This page collects calculated band gaps for 11 crystals that contain phosphorus. The calculations used G0W0@PBE as implemented in VASP. Structures come from an earlier relaxation with LDA. Mean atomic masses come directly from the formulas, not from the calculations.

| crystal | mean atomic mass (u) | band gap (eV) |
|---|---|---|
| In4AsP3 (Pmm2) | 78.4 | 1.001 |
| InP (wurtzite) | 72.9 | 1.412 |
| GaIn2P3 (Cm) | 65.4 | 1.527 |
| AlB3P4 (P-43m) | 22.9 | 1.604 |
| Ga2AsP (P-4m2) | 61.3 | 1.672 |
| Ga3As2P (I-4m2) | 65.0 | 1.819 |
| Al3AsP2 (P3m1) | 36.3 | 2.018 |
| Al2AsP (Pmn2_1) | 40.0 | 2.023 |
| Al3AsP2 (I-4m2) | 36.3 | 2.175 |
| AlInP2 (Pmc2_1) | 50.9 | 2.176 |
| Sc3PO7 (R3m) | 25.3 | 7.507 |

Sorting by mean atomic mass roughly reverses the order by band gap: a higher mean atomic mass mostly goes with a smaller band gap. The tendency does not hold for AlInP2 and AlB3P4. With a mean atomic mass of 50.9 u against 22.9 u, AlInP2 still has a band gap of 2.176 eV, which is larger than the 1.604 eV of AlB3P4. At the two ends of the band gap range are Sc3PO7, with 7.507 eV, and In4AsP3, with 1.001 eV.